Density and mean nearest-neighbour distance in crystals that contain tungsten

Calculations with SevenNet-0 in SevenNet give the density and mean nearest-neighbour distance shown here. The set holds 11 crystals that contain tungsten. The calculations do not give the mean atomic mass. It follows directly from the formula.

| crystal | structure | density (g/cm³) | mean nearest-neighbour distance (Å) | mean atomic mass (u) |
|---|---|---|---|---|
| WSi3C4 | P3m1 | 5.977 | 1.909 | 40 |
| WO3 | P-42_1m | 6.657 | 1.872 | 58 |
| ReWO6 | P4/mmm | 6.902 | 1.904 | 58 |
| HfWO5 | Amm2 | 7.189 | 1.930 | 63 |
| WSiGe | Amm2 | 10.809 | 2.639 | 95 |
| HfCrW2N2 | P4mm | 14.757 | 2.116 | 104 |
| W3Mo2 | I4/mmm | 15.293 | 2.743 | 149 |
| Ta2W | P-3m1 | 17.218 | 2.809 | 182 |
| NiPtW | Imm2 | 17.258 | 2.645 | 146 |
| Ta2W3 | Fmmm | 17.944 | 2.757 | 183 |
| PtW3 | Pm-3n | 19.320 | 2.596 | 187 |

In most cases, the density is higher when the mean atomic mass is higher. This is a tendency, not a law. W3Mo2 goes against this. Its mean atomic mass is higher than that of NiPtW, 149 u against 146 u. Yet its density is lower: 15.293 g/cm³ against 17.258 g/cm³.

Density depends on two things: mean atomic mass and volume per atom. The atoms of W3Mo2 are heavier than those of NiPtW. They also take up more room, 16.1 Å³ against 14.0 Å³. That makes W3Mo2 the less dense crystal. A mean density of 6.916 g/cm³ holds for the 3 crystals that contain oxygen. The remaining crystals average 14.822 g/cm³. Compare the two ends. PtW3 shows the highest density, 19.320 g/cm³. WSi3C4 shows the lowest density, 5.977 g/cm³.